Using VASP with PBE+U, the formation energy, volume per atom and maximum atomic spin moment were calculated for 8 crystals of space group P-3m1, and the results are collected in the table below.

| crystal | formation energy (eV/atom) | volume per atom (Å³) | max. spin moment of an atom (μB) |
|---|---|---|---|
| Rb2Mn2Bi2O7 | −1.712 | 21.8 | 3.99 |
| K2Cr2Al2O7 | −2.399 | 20.1 | 2.90 |
| Rb3ScV2O8 | −2.691 | 17.3 | 0.00 |
| Ba5V3Ni2O14 | −2.692 | 15.0 | 1.75 |
| Sr3Ta2NiO9 | −3.190 | 13.2 | 1.80 |
| Sr5Ta2V2O15 | −3.133 | 13.0 | 0.00 |
| Mn2CrCu6F18 | −2.178 | 12.6 | 4.57 |
| Sr5V3Cr2O15 | −2.806 | 12.5 | 2.82 |

Crystals with a higher formation energy mostly have a larger maximum atomic spin moment as well, although this is a tendency and not a strict rule. An exception is Rb3ScV2O8: its formation energy is higher than that of Sr3Ta2NiO9 (−2.691 eV/atom against −3.190 eV/atom), yet its maximum atomic spin moment is smaller (0.00 μB against 1.80 μB). Rb2Mn2Bi2O7 has the highest formation energy in the table (−1.712 eV/atom), while the lowest formation energy belongs to Sr3Ta2NiO9 (−3.190 eV/atom).